The table below gives calculated values of the volume per atom and minimum optical phonon frequency for 16 crystals that contain magnesium. All calculations used rVV10 as implemented in the unnamed code.

```json
[
  {"crystal": "MgI2", "structure": "CdI2 type", "volume per atom (Å³)": 34.61, "min. optical phonon at Γ (cm⁻¹)": 62.98},
  {"crystal": "MgGe2Br6", "structure": "P-3m1", "volume per atom (Å³)": 29.01, "min. optical phonon at Γ (cm⁻¹)": 17.04},
  {"crystal": "MgSc2Se4", "structure": "R-3m", "volume per atom (Å³)": 27.98, "min. optical phonon at Γ (cm⁻¹)": 24.58},
  {"crystal": "MgSnS2", "structure": "P4/nmm", "volume per atom (Å³)": 26.78, "min. optical phonon at Γ (cm⁻¹)": -83.95},
  {"crystal": "MgGa2Se4", "structure": "R-3m", "volume per atom (Å³)": 25.14, "min. optical phonon at Γ (cm⁻¹)": 33.85},
  {"crystal": "MgMnBr2Cl2", "structure": "C2/m", "volume per atom (Å³)": 25.08, "min. optical phonon at Γ (cm⁻¹)": 78.26},
  {"crystal": "MgAl2Se4", "structure": "R-3m", "volume per atom (Å³)": 24.79, "min. optical phonon at Γ (cm⁻¹)": 40.18},
  {"crystal": "Mg2Al2Se5", "structure": "P-3m1", "volume per atom (Å³)": 23.98, "min. optical phonon at Γ (cm⁻¹)": 36.07},
  {"crystal": "MgCl2", "structure": "CdI2 type", "volume per atom (Å³)": 22.33, "min. optical phonon at Γ (cm⁻¹)": 154.07},
  {"crystal": "MgSnS2", "structure": "P4/mmm", "volume per atom (Å³)": 22.25, "min. optical phonon at Γ (cm⁻¹)": 21.75},
  {"crystal": "Li2Mg", "structure": "cubic Laves", "volume per atom (Å³)": 19.46, "min. optical phonon at Γ (cm⁻¹)": 75.08},
  {"crystal": "MgSn3O4", "structure": "P4mm", "volume per atom (Å³)": 18.33, "min. optical phonon at Γ (cm⁻¹)": 32.74},
  {"crystal": "MgPb3O4", "structure": "P4/mmm", "volume per atom (Å³)": 17.34, "min. optical phonon at Γ (cm⁻¹)": -275.48},
  {"crystal": "MgZn2", "structure": "cubic Laves", "volume per atom (Å³)": 16.88, "min. optical phonon at Γ (cm⁻¹)": 58.08},
  {"crystal": "MgCu2", "structure": "cubic Laves", "volume per atom (Å³)": 14.68, "min. optical phonon at Γ (cm⁻¹)": 93.78},
  {"crystal": "MgMn2O8", "structure": "P-3m1", "volume per atom (Å³)": 13.76, "min. optical phonon at Γ (cm⁻¹)": -43.71}
]
```

No clear relation between minimum optical phonon frequency and volume per atom is apparent in this table. For the 3 entries that contain oxygen, the mean volume per atom is 16.48 Å³, against 24.07 Å³ for the others. MgI2 shows the largest volume per atom in the set, 34.61 Å³, and MgMn2O8 the smallest, 13.76 Å³. Where a frequency in the table is negative, it represents an imaginary mode, and the structure cannot be regarded as stable in this form.